### Table of band gap, electron affinity and ionisation energy, films that contain arsenic

16 films that contain arsenic are listed below with their band gap, electron affinity and ionisation energy. All values were calculated with LAK in VASP. Structures: relaxed with r2SCAN before these calculations.

```
crystal          crystal structure    film  band gap (eV)  electron affinity (eV)  ionisation energy (eV)
RbAsF6(11-20)                  R-3   7.6 Å           6.80                     3.3                  10.051
YAsO4(001)                  I4_1/a  11.1 Å           4.70                     3.1                   7.758
Al2AsP(11-20)                  R3m   7.9 Å           1.90                     4.0                   5.921
BeSiAs2(110)                 I-42d   3.8 Å           1.63                     4.2                   5.877
AlAs(10-10)               wurtzite  10.4 Å           2.12                     3.5                   5.646
GaInAs2(11-20)                P3m1   8.3 Å           1.70                     3.7                   5.387
BAs(110)               zinc blende  22.0 Å           0.72                     4.6                   5.338
In3As2P(100)                  Imm2   8.5 Å           1.50                     3.8                   5.334
GaAs(110)              zinc blende   6.0 Å           0.67                     4.6                   5.293
AlIn2As3(010)                 Imm2  18.9 Å           1.44                     3.8                   5.253
GaIn4As5(11-20)                R3m   8.5 Å           1.38                     3.8                   5.219
InAs(110)              zinc blende  10.7 Å           1.14                     4.0                   5.165
Al5SbAs2P2(010)               Imm2   4.0 Å           1.73                     3.4                   5.101
MgBe2As2(11-20)              P-3m1   7.5 Å           1.54                     3.5                   4.996
Al3AsPN(010)                  Imm2   7.4 Å           1.23                     3.7                   4.955
In3SbAsP(100)                 Imm2   4.4 Å           1.33                     3.6                   4.901
```

Where the band gap is larger, the electron affinity is usually smaller. Compare Al2AsP(11-20) and In3SbAsP(100): band gap 1.90 eV against 1.33 eV, electron affinity 4.0 eV against 3.6 eV. Despite the larger band gap, Al2AsP(11-20) has the larger electron affinity. Range of the band gap: from 0.67 eV for GaAs(110) to 6.80 eV for RbAsF6(11-20).